Elastic constant C11 and maximum zone-centre phonon frequency without LO shift for a set of crystals that contain titanium

Calculations with SevenNet-0, carried out in SevenNet, yielded the elastic constant C11 and maximum zone-centre phonon frequency without LO shift of the 13 crystals that contain titanium shown in the table.

| crystal | C11 (GPa) | max. phonon at Γ, no LO shift (cm⁻¹) |
|---|---|---|
| Ba3Ti2SnO9 (P-3m1) | 285 | 714.72 |
| NaTi4BiO8 (R3m) | 182 | 521.23 |
| TiMoN (R3m) | 438 | 627.95 |
| TiNb3N4 (P-6m2) | 488 | 621.17 |
| CaLaTiAlO6 (F-43m) | 305 | 818.54 |
| TiAlCu (half-Heusler) | 155 | 273.90 |
| SrTi2PbO6 (Fm-3m) | 286 | 784.08 |
| TiNbCu2 (P4mm) | 185 | 238.16 |
| TiNbInC (P6_3mc) | 192 | 539.29 |
| TiNbAl2 (I-4m2) | 152 | 316.31 |
| TiSi3C4 (P3m1) | 337 | 835.08 |
| Sr2TiNbO6 (P4/mmm) | 302 | 581.58 |
| KSrTi2O6 (P4/mmm) | 261 | 700.01 |

A general tendency is observed for the maximum zone-centre phonon frequency without LO shift and the elastic constant C11 to rise together. An exception is formed by SrTi2PbO6 and TiNb3N4: SrTi2PbO6 has the higher maximum zone-centre phonon frequency without LO shift (784.08 cm⁻¹ against 621.17 cm⁻¹), yet its elastic constant C11 is lower (286 GPa against 488 GPa). KSrTi2O6 and Sr2TiNbO6 constitute a further case that runs counter to the tendency. The maximum zone-centre phonon frequency without LO shift is higher for KSrTi2O6, at 700.01 cm⁻¹ versus 581.58 cm⁻¹, whereas the elastic constant C11 is lower for KSrTi2O6 (261 GPa) than for Sr2TiNbO6 (302 GPa).